For 10 crystals that contain indium, the table gives the Poisson's ratio, formation energy and Debye temperature as calculated with PET-MAD-S 1.6 in UPET.

```
crystal            Poisson's ratio  formation energy (eV/atom)  elastic Debye temperature (K)
In4BiSbP2 (Pm)              0.3005                     −0.2005                          213.7
Al3In3Sb5P (P3m1)           0.2905                     −0.2301                          238.1
In5Sb3P2 (Imm2)             0.2951                     −0.2563                          222.3
AlIn3Sb2P2 (Amm2)           0.2953                     −0.2801                          249.6
In4SbAsP2 (Pmm2)            0.3023                     −0.3104                          241.4
GaIn6As5P2 (R3m)            0.3003                     −0.3736                          251.9
InAuS3 (Cc)                 0.2289                     −0.3740                          193.1
Al3InSb2P2 (Cm)             0.2741                     −0.3816                          316.5
GaIn2As3 (Imm2)             0.2775                     −0.3903                          259.6
Al3Ga2InP2N4 (Cm)           0.2743                     −0.5973                          549.5
```

In most cases, a higher Debye temperature goes together with a lower formation energy. Compare Al3In3Sb5P with InAuS3: Al3In3Sb5P has the higher Debye temperature, 238.1 K against 193.1 K, while its formation energy of −0.2301 eV/atom is higher than the −0.3740 eV/atom of InAuS3.